The following table brings together 8 crystals of space group P4_2/mnm, with elastic constant C13, Poisson's ratio and mean nearest-neighbour distance for each, as calculated with PET-OMat-S in the program UPET 0.3.1.

```
crystal   C13 (GPa)  Poisson's ratio  mean nearest-neighbour distance (Å)
TiO2         151.63           0.2782                                 1.96
Ta2PtO6      151.46           0.3436                                 2.03
Ta2PdO6      143.29           0.3339                                 2.02
TiNi4As2     140.19           0.3563                                 2.39
HfNb2O6      138.30           0.3030                                 2.04
ZrO2         137.49           0.3083                                 2.12
CaTa2O6      105.56           0.3056                                 2.03
ZnSe          36.52           0.3328                                 2.46
```

ZnSe has the lowest elastic constant C13 in the table (36.52 GPa), and TiO2 the highest (151.63 GPa). The mean nearest-neighbour distance and the elastic constant C13 tend to pull in opposite directions: where the mean nearest-neighbour distance is larger, the elastic constant C13 is usually lower. The trend does not always hold. TiNi4As2 has a larger mean nearest-neighbour distance than CaTa2O6 (2.39 Å against 2.03 Å), yet its elastic constant C13 is higher: 140.19 GPa compared with 105.56 GPa.